### Table of minimum optical phonon frequency and band gap for crystals that contain yttrium

This table covers 17 crystals that contain yttrium. For each, it gives the minimum optical phonon frequency and band gap. We calculated them with r2SCAN+D3(BJ)-ATM in the unnamed plane-wave code.

```
crystal    structure  min. optical phonon at Γ (cm⁻¹)  band gap (eV)
LuYV2O8          I-4                           130.06          3.059
YAuO2           R-3m                            96.07          3.002
LaYAl2O6      P4/mmm                           -61.62          3.697
NaYO2           R-3m                           141.08          5.154
YScV2O8          I-4                           161.95          2.863
Y2CdS4        spinel                            58.87          1.567
YCuO2           R-3m                           126.65          2.920
YV2GaO8          I-4                           -78.13          2.266
YCuO2       P6_3/mmc                            37.15          2.966
YNbO4          P-4m2                          -203.89          2.088
YSc4N5          I4/m                           199.38          0.406
YV2InO8          I-4                           136.13          2.500
La2YAl3O9      P-3m1                          -164.08          3.784
YScInN3         Imm2                           125.10          1.602
YAgO2           R-3m                            88.59          2.878
YV2AlO8          I-4                          -173.91          2.439
YTaSi2O8       I-4m2                           118.91          3.924
```

The minimum optical phonon frequency and the band gap show no clear relation in this table.

Imaginary phonon frequencies appear in the table with a minus sign. Their presence means this form of the structure is not stable.